## Calculated minimum direct gaps of crystals that contain titanium

Calculations with revPBE in GPAW provided the minimum direct gaps for the 13 crystals that contain titanium in the following table. The crystal structures were relaxed with PBEsol before these calculations. No calculation is needed for the mean atomic mass, which is determined by the formula.

| crystal | structure | mean atomic mass (u) | minimum direct gap (eV) |
|---|---|---|---|
| TiO2 | I4_1/amd | 26.62 | 2.52 |
| Sr2TiSnO6 | P4/mmm | 43.78 | 2.43 |
| Ba2ZrTiO6 | Fm-3m | 50.97 | 2.42 |
| Sr2TiO4 | I4/mmm | 41.01 | 2.23 |
| SrTi2SnO6 | P4mm | 39.81 | 2.20 |
| SrTi2PbO6 | Fm-3m | 48.65 | 2.04 |
| BaTiO3 | cubic perovskite | 46.64 | 1.84 |
| TiO2 | P4_2/mnm | 26.62 | 1.81 |
| TiPb2O4 | I4/mmm | 75.18 | 1.47 |
| TiSi3C4 | P3m1 | 22.52 | 1.13 |
| MgTiAl2O6 | P4/mmm | 22.21 | 0.97 |
| BaTiAl2O6 | P4/mmm | 33.52 | 0.90 |
| Ba2TiPbO6 | P4/mmm | 62.57 | 0.50 |

- The mean atomic mass and the minimum direct gap show no clear relation in this table.
- Split by whether they contain strontium, the crystals give mean values of minimum direct gap of 2.23 eV for the 4 that do and 1.51 eV for those that do not.
- The minimum direct gap ranges from 0.50 eV for Ba2TiPbO6 to 2.52 eV for TiO2 (I4_1/amd).